Crystals of space group Pm compared by longitudinal speed of sound and formation energy

This covers 8 crystals of space group Pm. The longitudinal speed of sound and formation energy in the table were all obtained from PET-OMAD-S calculations in UPET.

```
crystal       longitudinal speed of sound (km/s)  formation energy (eV/atom)
Ga3InAs2P2                                 4.872                       -0.29
Al8As7P                                    5.780                       -0.45
HfPt3Si4                                   4.431                       -0.63
Pt2Ir2Si3Ge                                4.766                       -0.69
Ti3VSi4                                    7.935                       -0.76
ZrHfTi2Si3Ge                               6.139                       -0.85
GaAl3N4                                    9.177                       -1.27
Al5GaN6                                    9.542                       -1.33
```

As a rule, a higher formation energy goes along with a lower longitudinal speed of sound in this table, though it doesn't hold for every pair. It doesn't hold for Ga3InAs2P2 and HfPt3Si4. With -0.29 eV/atom against -0.63 eV/atom, Ga3InAs2P2 has the higher formation energy of the two, yet its longitudinal speed of sound (4.872 km/s) is higher than that of HfPt3Si4 (4.431 km/s). Likewise for Al8As7P and Pt2Ir2Si3Ge, the formation energy is higher for Al8As7P (-0.45 eV/atom, compared with -0.69 eV/atom for Pt2Ir2Si3Ge), and still the longitudinal speed of sound of Al8As7P is higher (5.780 km/s, compared with 4.766 km/s).

Bear in mind that some of these crystals exist only on paper, and calculations like these don't show which ones can be made.